For 15 crystals that contain phosphorus, the effective electron mass, mean nearest-neighbour distance and maximum zone-centre phonon frequency without LO shift were calculated with r2SCAN using the unnamed code and are given below.

| crystal | electron mass (mₑ) | mean nearest-neighbour distance (Å) | max. phonon at Γ, no LO shift (cm⁻¹) |
|---|---|---|---|
| In3As2P (Imm2) | 0.027 | 2.59 | 310 |
| CaCdSn2P4 (I-4) | 0.138 | 2.56 | 347 |
| AlIn5As3P3 (P3m1) | 0.062 | 2.54 | 367 |
| GaIn6P7 (R3m) | 0.099 | 2.51 | 363 |
| Ga2In4As3P3 (P3m1) | 0.051 | 2.49 | 364 |
| Al2In2SbP3 (Amm2) | 0.158 | 2.47 | 413 |
| Al7Sb2As2P3 (R3m) | 0.343 | 2.45 | 459 |
| Al2GaIn2P5 (R3m) | 0.158 | 2.40 | 460 |
| Al2InP3 (P3m1) | 0.347 | 2.39 | 444 |
| Al2Ga2InP5 (Imm2) | 0.354 | 2.39 | 455 |
| Al3GaInP5 (R3m) | 0.358 | 2.38 | 470 |
| AlGa3P4 (P-43m) | 0.320 | 2.36 | 434 |
| VFeP (half-Heusler) | 0.456 | 2.30 | 372 |
| Ga2BP3 (Cmc2_1) | 0.305 | 2.11 | 697 |
| GaBP2 (R3m) | 0.313 | 2.08 | 728 |

Crystals with a higher maximum zone-centre phonon frequency without LO shift tend to have a smaller mean nearest-neighbour distance. Al7Sb2As2P3 departs from this trend: its maximum zone-centre phonon frequency without LO shift of 459 cm⁻¹ exceeds the 372 cm⁻¹ of VFeP, yet its mean nearest-neighbour distance of 2.45 Å is larger than the 2.30 Å of VFeP.